The table below contains 12 cobalt-doped crystals. For each of them it gives the gap between filled and empty levels and maximum atomic spin moment, which were calculated with PBEsol using VASP 6.6.1.

| crystal | crystal structure | defect | gap between filled and empty levels (eV) | max. spin moment of an atom (μB) |
|---|---|---|---|---|
| NbFeO4 | I-4m2 | Co-doped, cell of 36 atoms | 0.000 | 3.66 |
| CaF2 | fluorite | Co-doped, cell of 24 atoms | 1.382 | 2.71 |
| AlAgS2 | I-42d | Co-doped, cell of 32 atoms | 0.000 | 1.70 |
| CaCu2SnSe4 | I-4 | Co-doped, cell of 32 atoms | 0.000 | 1.73 |
| TiMnNi2O6 | R3 | Co-doped, cell of 40 atoms | 0.019 | 2.39 |
| RuP4 | P-1 | Co-doped, cell of 30 atoms | 0.044 | 0.55 |
| Li6MgCl8 | Fm-3m | Co-doped, cell of 30 atoms | 1.241 | 1.83 |
| LiNO3 | R-3c | Co-doped, cell of 40 atoms | 0.609 | 1.97 |
| Li4NCl | C2/m | Co-doped, −1.5% biaxial strain in the (10-10) plane, cell of 24 atoms | 0.241 | 1.61 |
| FeBO3 | R-3c | Co-doped, cell of 40 atoms | 0.336 | 3.84 |
| InAlN2 | P3m1 | Co-doped, cell of 36 atoms | 0.000 | 2.62 |
| CsLiMoO4 | F-43m | Co-doped, cell of 28 atoms | 0.000 | 1.98 |

Comparing the gap between filled and empty levels with the maximum atomic spin moment across the table, no clear pattern appears.